### Computed Fermi velocities for crystals that contain phosphorus

For 6 crystals that contain phosphorus, the table gives the Fermi velocities as calculated with RPBE in SIESTA. The calculations use structures previously relaxed with PBE. Unlike the other columns, the mean atomic mass follows directly from the formula.

```
crystal              mean Fermi velocity (×10⁵ m/s)  mean atomic mass (u)
Ir2P (antifluorite)                             9.6                   138
TaNbAsP (Imm2)                                  3.3                    95
Nb2AsP (P-6m2)                                  3.0                    73
MoP (WC type)                                   6.1                    63
Cr2AsP (P-6m2)                                  4.0                    52
V2PC (P4/mmm)                                   4.0                    36
```

The Fermi velocity is highest for Ir2P (9.6 ×10⁵ m/s) and lowest for Nb2AsP (3.0 ×10⁵ m/s). In this set, the mean atomic mass does not follow the Fermi velocity in any clear way. The 3 crystals that contain arsenic have a mean Fermi velocity of 3.4 ×10⁵ m/s, the others one of 6.6 ×10⁵ m/s.